Below are change in volume per atom, distance to the site's neighbours and substitution energy of 14 nitrogen-doped crystals. All values were calculated with MACE-MPA-0+D3(BJ) in MACE.

| crystal | crystal structure | defect | change in volume (%) | mean distance to neighbours (Å) | substitution energy (eV) |
|---|---|---|---|---|---|
| SnS2 | P6_3mc | N-doped, cell of 24 atoms | −2.2 | 2.1837 | 2.7 |
| GaIn7As8 | Pmm2 | N-doped, cell of 32 atoms | −3.9 | 2.1624 | 1.1 |
| GaInTeSe | P3m1 | N-doped, cell of 32 atoms | −2.7 | 2.1375 | 2.4 |
| LiCuAg6O4 | I222 | N-doped, cell of 24 atoms | −0.3 | 2.0500 | 2.8 |
| Nb4Ag2O11 | R3c | N-doped, cell of 34 atoms | 0.1 | 2.0463 | 4.1 |
| SnO2 | P4_2/mnm | N-doped, cell of 48 atoms | 0.0 | 2.0383 | 4.3 |
| ZrHfTi2O8 | Cmm2 | N-doped, cell of 24 atoms | 1.5 | 2.0320 | 4.6 |
| GeSnO4 | P2/c | N-doped, cell of 24 atoms | 0.5 | 2.0019 | 4.4 |
| Na3SbO3 | I-43m | N-doped, cell of 28 atoms | 0.7 | 1.9637 | 4.9 |
| HfTi3O8 | C222 | N-doped, cell of 36 atoms | 0.0 | 1.9598 | 4.1 |
| ZrTi3O8 | Cm | N-doped, cell of 36 atoms | 0.0 | 1.9296 | 3.8 |
| HfSi2SnO8 | Cmm2 | N-doped, cell of 24 atoms | 0.7 | 1.8994 | 4.8 |
| RbLaTiO4 | I4mm | N-doped, cell of 35 atoms | 0.7 | 1.7625 | 4.8 |
| SiO2 | P3_221 | N-doped, cell of 27 atoms | 0.2 | 1.6492 | 5.2 |

Substitution energy ranges from 1.1 eV for N-doped GaIn7As8 to 5.2 eV for N-doped SiO2. The substitution energy and the change in volume per atom tend to rise together: a higher substitution energy mostly comes with a larger change in volume per atom. The trend fails for N-doped SiO2 against N-doped ZrHfTi2O8. Substitution energy: 5.2 eV and 4.6 eV. Change in volume per atom: 0.2 % and 1.5 %. So N-doped SiO2 has the higher substitution energy, yet its change in volume per atom is smaller. Averaged over the 11 crystals that contain oxygen, the substitution energy is 4.3 eV. The remaining crystals average 2.1 eV.

All defects are neutral, and their energies are for atoms exchanged with the pure elements.